**Calculated transverse speed of sound, formation energy, Young's modulus and mean nearest-neighbour distance of crystals of two elements**

For 14 crystals of two elements we tabulate the transverse speed of sound, formation energy, Young's modulus and mean nearest-neighbour distance. These are computed results, obtained with MACE-MPA-0 using MACE 0.3.16.

| crystal | transverse speed of sound (km/s) | formation energy (eV/atom) | Young's modulus (GPa) | mean nearest-neighbour distance (Å) |
|---|---|---|---|---|
| InTe (Pnnm) | 1.3 | -0.289 | 25.57 | 2.875 |
| FeAu4 (R-3m) | 1.0 | 0.115 | 51.14 | 2.793 |
| Al5Cu (C2/m) | 2.5 | -0.014 | 60.00 | 2.774 |
| Nb2W5 (C2/m) | 2.8 | -0.056 | 320.55 | 2.770 |
| MnPt5 (Cmmm) | 2.0 | -0.258 | 207.51 | 2.750 |
| VRh3 (Cu3Au type) | 3.7 | -0.376 | 371.39 | 2.701 |
| CuRu (R-3m) | 2.7 | 0.298 | 208.87 | 2.643 |
| V3Mo (Cmcm) | 2.3 | -0.072 | 113.70 | 2.594 |
| Ni3Pd (Imm2) | 2.8 | 0.070 | 202.92 | 2.531 |
| Ge5Pb (P3m1) | 2.0 | 0.130 | 65.44 | 2.521 |
| Al2Cu (antifluorite) | 3.6 | -0.182 | 133.12 | 2.506 |
| ZrO2 (Pbca) | 3.5 | -3.491 | 162.93 | 2.080 |
| NbO2 (I4_1/a) | 3.5 | -2.614 | 184.88 | 1.983 |
| SiO2 (C222_1) | 3.8 | -2.981 | 63.85 | 1.620 |

Of the crystals listed, SiO2 has the highest transverse speed of sound (3.8 km/s) and FeAu4 the lowest (1.0 km/s). The transverse speed of sound and the mean nearest-neighbour distance tend to move in opposite directions: a higher transverse speed of sound mostly goes with a smaller mean nearest-neighbour distance. One case running against this is Nb2W5, whose transverse speed of sound (2.8 km/s) exceeds that of Ge5Pb (2.0 km/s) while its mean nearest-neighbour distance (2.770 Å) is larger than that of Ge5Pb (2.521 Å). The tendency fails too for VRh3 relative to Ni3Pd. The transverse speed of sound of VRh3 is higher (3.7 km/s and 2.8 km/s respectively), but its mean nearest-neighbour distance is larger (2.701 Å and 2.531 Å respectively).